**The density of states near the Fermi level and Fermi velocity of crystals that contain arsenic compared**

The density of states near the Fermi level and Fermi velocity of 13 crystals that contain arsenic were calculated with PBE in GPAW, and the results are collected in the following table. Before these calculations, the structures were relaxed with PBEsol, a different method. The mean atomic mass is fixed by the formula, so it is not among the calculated results.

```
crystal           DOS within 0.2 eV of the Fermi level (states/eV per atom)  mean atomic mass (u)  mean Fermi velocity (×10⁵ m/s)
Nb2AsP (P-6m2)                                                        0.223                    73                            3.11
CdSnAsP (R3m)                                                         0.231                    84                            3.63
CdSiAs2 (R3m)                                                         0.291                    73                            3.76
TaAs (wurtzite)                                                       1.150                   128                            3.98
ZnCdAsCl (P-6m2)                                                      0.238                    72                            4.08
Cu2AsCl (P3m1)                                                        0.386                    59                            4.79
CoAs (NiAs type)                                                      0.610                    67                            4.81
GaSbAsN (Pmm2)                                                        0.242                    70                            5.68
Mo2AsP (P-6m2)                                                        0.433                    74                            5.69
NiAs (NiAs type)                                                      0.553                    67                            5.82
AlAs (NiAs type)                                                      0.200                    51                            6.84
GaSbAs2 (R3m)                                                         0.209                    85                            7.02
NbAs2 (I4/mmm)                                                        0.466                    81                            8.09
```

Of all the crystals in the table, TaAs has the highest density of states near the Fermi level, 1.150 states/eV per atom, and AlAs the lowest, 0.200 states/eV per atom. In this set of crystals, knowing the mean atomic mass tells us little about the density of states near the Fermi level.